Calculations with PBE, carried out in VASP, provided the change in volume per atom and density of states near the Fermi level of the 11 point defects in crystals that contain palladium given in the table.

| crystal | crystal structure | defect | change in volume (%) | DOS within 0.4 eV of the Fermi level (states/eV per atom) |
|---|---|---|---|---|
| Pd2Si | P-62m | Ge-doped, cell of 27 atoms | 0.899 | 0.2 |
| PdPtSi2 | Pmc2_1 | 25% Sn, +2.4% biaxial strain in the (010) plane | 6.041 | 0.3 |
| PdPt3Si2 | C222 | Au-doped, cell of 24 atoms | 1.049 | 0.3 |
| ZnAl4Pd | I422 | Ga-doped, cell of 24 atoms | 0.526 | 0.3 |
| LaPd2As2 | I4/mmm | Ni-doped, cell of 25 atoms | −1.149 | 0.4 |
| PdBi | NiAs type | 12.5% Sb | −1.190 | 0.5 |
| Sr2InPd2 | C2/c | 25% Ag | 2.852 | 0.5 |
| PdSe2 | Pa-3 | Co-doped, cell of 24 atoms | −2.568 | 0.6 |
| HfPd2 | I4/mmm | 20% Y, +2.4% biaxial strain in the (001) plane | 1.639 | 0.6 |
| Hf2Al3Pd | R-3m | Au-doped, cell of 24 atoms | 0.516 | 0.8 |
| Fe3Ni4Pd4Pt | Pm | 25% Ag | 1.426 | 0.9 |

The density of states near the Fermi level does not follow the change in volume per atom in any clear way for these crystals.